# Calculated density of states near the Fermi level, Fermi velocity, degree of spin polarisation near the Fermi level and net spin moment per atom of crystals that contain nickel

Here we give the density of states near the Fermi level, Fermi velocity, degree of spin polarisation near the Fermi level and net spin moment per atom of 13 crystals that contain nickel. The values come from PBE calculations in FLEUR MaX-R8.1.

```
crystal   structure  DOS within 0.2 eV of the Fermi level (states/eV per atom)  mean Fermi velocity (×10⁵ m/s)  degree of spin polarisation (%)  net moment per atom (μB)
CoNiRu         P3m1                                                      1.439                             2.9                               19                      0.69
ZnCoNiSn       P4mm                                                      0.523                             4.5                                7                      0.18
Ni3Cu          Cmmm                                                      1.279                             2.7                               66                      0.39
MnGaNi2     Heusler                                                      0.695                             4.2                               33                      1.02
NiPd         P4/nmm                                                      1.367                             2.6                               65                      0.48
ZnCdFeNi       Pmm2                                                      0.615                             3.5                               48                      0.74
Ni3Pt          Cmmm                                                      1.605                             2.4                               71                      0.57
CoNiSi2        Pmm2                                                      0.368                             3.9                               29                      0.08
Fe2CoNi        Pmmm                                                      1.005                             2.9                               65                      1.85
CoNi2Pd        C2/m                                                      1.251                             2.6                               75                      0.87
FeNiPdIr       Pmmm                                                      0.936                             3.2                                4                      1.17
CoNiPt2        Pmmm                                                      1.173                             3.1                               57                      0.84
CoNiPt         Imm2                                                      0.972                             3.2                               62                      0.95
```

- In most cases, a crystal with a higher Fermi velocity has a lower density of states near the Fermi level. This is a tendency, not a law.
- CoNi2Pd and CoNiRu are a counterexample. With 2.9 ×10⁵ m/s against 2.6 ×10⁵ m/s, CoNiRu has the higher Fermi velocity. But its density of states near the Fermi level is higher: 1.439 states/eV per atom, against 1.251 states/eV per atom for CoNi2Pd.
- ZnCoNiSn has the highest Fermi velocity in the table, 4.5 ×10⁵ m/s. Ni3Pt has the lowest, 2.4 ×10⁵ m/s.